**Table of change in volume per atom, maximum gap near the Fermi level and distance to the site's neighbours for point defects in crystals that contain sulfur**

The change in volume per atom, maximum gap near the Fermi level and distance to the site's neighbours of 9 point defects in crystals that contain sulfur were calculated with PBEsol+D3, using SIESTA 5.4.2, and are given in the table.

```
crystal      crystal structure                      defect  change in volume (%)  max. gap near the Fermi level (eV)  mean distance to neighbours (Å)
GaIn3Se2S2                  Pm                    12.5% Br                 0.464                                 0.5                           2.8047
MgCdSeS                    R3m                      25% Br                 3.905                                 1.6                           2.7782
AgBS2                    I-42d                    12.5% Pb                 2.139                                 1.0                           2.7241
ZnCd3Se2S2                 R3m                    12.5% Cl                 1.761                                 0.8                           2.6720
Mg3Se2S                  P-3m1                    8.33% Al                −0.178                                 0.9                           2.6646
Zn2Hg2SeS3                P3m1  Sb-doped, cell of 32 atoms                −0.002                                 0.2                           2.5621
Zn3Cd5Se4S4                 Cm                      10% Ga                 0.034                                 0.7                           2.4020
MgHgS2                    P3m1                      25% Ga                −1.157                                 0.9                           2.3631
ZnS                zinc blende   O-doped, cell of 32 atoms                −2.933                                 2.0                           2.0234
```

On the whole, change in volume per atom follows distance to the site's neighbours: the larger the distance to the site's neighbours, the larger the change in volume per atom, with exceptions. One exception: the distance to the site's neighbours of GaIn3Se2S2 with 12.5% Br is larger than that of AgBS2 with 12.5% Pb, 2.8047 Å against 2.7241 Å, yet its change in volume per atom, 0.464 %, is smaller than 2.139 %. For the 6 crystals that contain selenium, mean distance to the site's neighbours is 2.6473 Å. For all others it is 2.3702 Å.